**Crystals of three elements: band gaps**

Calculations with HSE06 in VASP provide the band gaps of 12 crystals of three elements, which are given in the table below. Before the present calculations, all structures were relaxed with r2SCAN. The column with the mean atomic mass requires no calculation, since it is determined by the formula alone.

\begin{tabular}{lrrr}
\hline
crystal & structure & band gap (eV) & mean atomic mass (u) \\
\hline
Hg3SeS2 & Cm & 0.17 & 124.1 \\
AlIn5Sb6 & P3m1 & 0.56 & 111.0 \\
Sn4TeSe3 & Cmmm & 0.00 & 104.9 \\
TaNbSe8 & P422 & 0.00 & 90.6 \\
Ge3TeSe2 & P2/m & 0.00 & 83.9 \\
Hf3TiO8 & Cmmm & 3.22 & 59.3 \\
TiWSi4 & P4/nmm & 0.00 & 57.3 \\
YAgO2 & P6\_3/mmc & 3.88 & 57.2 \\
CdGeN2 & I-42d & 2.04 & 53.3 \\
AlInP2 & I-42d & 2.37 & 50.9 \\
LiGaO2 & P6\_3/mmc & 4.36 & 27.2 \\
TiSi3O8 & Cmmm & 3.59 & 21.7 \\
\hline
\end{tabular}

On the whole, the crystals with the larger band gap are those with the lower mean atomic mass. An exception is AlIn5Sb6. Its band gap of 0.56 eV exceeds the 0.00 eV of TiWSi4, but its mean atomic mass, 111.0 u, is higher than that of TiWSi4, 57.3 u.

A further exception is found when Hg3SeS2 is compared with TaNbSe8: Hg3SeS2 has the larger band gap (0.17 eV against 0.00 eV), yet its mean atomic mass is higher than that of TaNbSe8 (124.1 u against 90.6 u). For the 4 crystals that contain oxygen, the band gap averages 3.76 eV, against 0.64 eV for the other crystals.